**On the mean nearest-neighbour distance and energy above the bulk of sheets that contain sulfur**

Below are the mean nearest-neighbour distance and energy above the bulk of 14 sheets that contain sulfur. All values were calculated with MACE-MPA-0+D3(BJ) in MACE 0.3.16.

<table>
<tr><th>crystal</th><th>form</th><th>mean nearest-neighbour distance (Å)</th><th>energy above the bulk (J/m²)</th></tr>
<tr><td>ZrPbS2F2</td><td>2 layers</td><td>2.4967</td><td>1.115</td></tr>
<tr><td>MoS2</td><td>single layer</td><td>2.4137</td><td>0.589</td></tr>
<tr><td>ZrPtSe2S2</td><td>2 layers</td><td>2.4849</td><td>0.588</td></tr>
<tr><td>W2SeS3</td><td>single layer</td><td>2.4282</td><td>0.540</td></tr>
<tr><td>Sb2Te2S</td><td>single layer</td><td>2.9014</td><td>0.519</td></tr>
<tr><td>Hf3Se5S</td><td>single layer</td><td>2.6117</td><td>0.445</td></tr>
<tr><td>Bi2Sb2Te5S</td><td>2 layers</td><td>2.9372</td><td>0.422</td></tr>
<tr><td>SiSeS</td><td>single layer</td><td>2.3550</td><td>0.379</td></tr>
<tr><td>SiSn3S8</td><td>single layer</td><td>2.4372</td><td>0.357</td></tr>
<tr><td>As2S3</td><td>2 layers</td><td>2.2881</td><td>0.338</td></tr>
<tr><td>Ga2NiS4</td><td>2 layers</td><td>2.2809</td><td>0.322</td></tr>
<tr><td>In8Te2Se5S</td><td>2 layers</td><td>2.6645</td><td>0.297</td></tr>
<tr><td>In6Te2Se3S</td><td>2 layers</td><td>2.6654</td><td>0.280</td></tr>
<tr><td>In6TeSe2S3</td><td>2 layers</td><td>2.6168</td><td>0.276</td></tr>
</table>

The values showed no evident connection between energy above the bulk and mean nearest-neighbour distance.